**A table of mean nearest-neighbour distance, effective hole mass, density and band gap for crystals that contain zinc**

We calculated the mean nearest-neighbour distance, effective hole mass, density and band gap for 8 crystals that contain zinc and collected the results in the table below. The method was PBEsol, and the program was VASP.

```
crystal     structure  mean nearest-neighbour distance (Å)  hole mass (mₑ)  density (g/cm³)  band gap (eV)
MgZnW2N4         Imm2                                2.125           0.510            10.97          0.467
MgZnAl4Te8      F-43m                                2.724           0.409             5.20          0.622
Zn4CdSe5        I-4m2                                2.464           0.199             5.43          0.987
Zn3Se2           P4mm                                2.679           0.516             4.37          1.336
ZnBeTe2        Pmc2_1                                2.480           0.321             5.50          1.572
MgZnCd2S4          Cm                                2.405           0.456             4.03          1.623
Mg2ZnCdS4          Cm                                2.393           0.500             3.31          2.080
ZnBe2N2         P-3m1                                1.846           0.612             4.83          3.255
```

The density and the band gap tended to move in opposite directions. Crystals whose density was higher mostly had a band gap that was smaller. The trend breaks for ZnBeTe2 and MgZnAl4Te8. Although the density of ZnBeTe2 is higher (5.50 g/cm³, compared with 5.20 g/cm³ for MgZnAl4Te8), the band gap of ZnBeTe2 is larger (1.572 eV, compared with 0.622 eV). The tendency did not hold for ZnBe2N2 and MgZnCd2S4 either. Although ZnBe2N2 had a higher density (4.83 g/cm³, compared with 4.03 g/cm³ for MgZnCd2S4), its band gap (3.255 eV) was larger than that of MgZnCd2S4 (1.623 eV). Of all the crystals, ZnBe2N2 had the largest band gap (3.255 eV), while MgZnW2N4 had the smallest (0.467 eV).